# Calculated density, Young's modulus and elastic constant C33 of crystals of space group P6_3/mmc

The table below holds the density, Young's modulus and elastic constant C33 of 9 crystals of space group P6_3/mmc, obtained from PET-OMat-S calculations performed in UPET.

| crystal | density (g/cm³) | Young's modulus (GPa) | C33 (GPa) |
|---|---|---|---|
| La2Ge | 6.830 | 48.5 | 83.6 |
| La2Pb | 8.088 | 48.5 | 87.3 |
| La2Sn | 6.840 | 53.2 | 88.2 |
| Co3Ag | 9.287 | 99.7 | 285.8 |
| Zr2HfC | 8.373 | 150.6 | 181.5 |
| TiAs | 5.840 | 172.0 | 192.2 |
| CrNiGe | 7.944 | 172.5 | 106.0 |
| Nb2SnC | 8.170 | 213.9 | 245.7 |
| Ti2TaAlC2 | 6.917 | 295.4 | 309.5 |

In most cases, the Young's modulus is higher where the elastic constant C33 is higher. The trend does not hold for Co3Ag and CrNiGe. Although the elastic constant C33 of Co3Ag is higher (285.8 GPa versus 106.0 GPa), its Young's modulus, 99.7 GPa, is lower than that of CrNiGe, 172.5 GPa. Along the series La2Ge 83.6 GPa, La2Sn 88.2 GPa, La2Pb 87.3 GPa, where one element moves down its group, the elastic constant C33 does not change monotonically.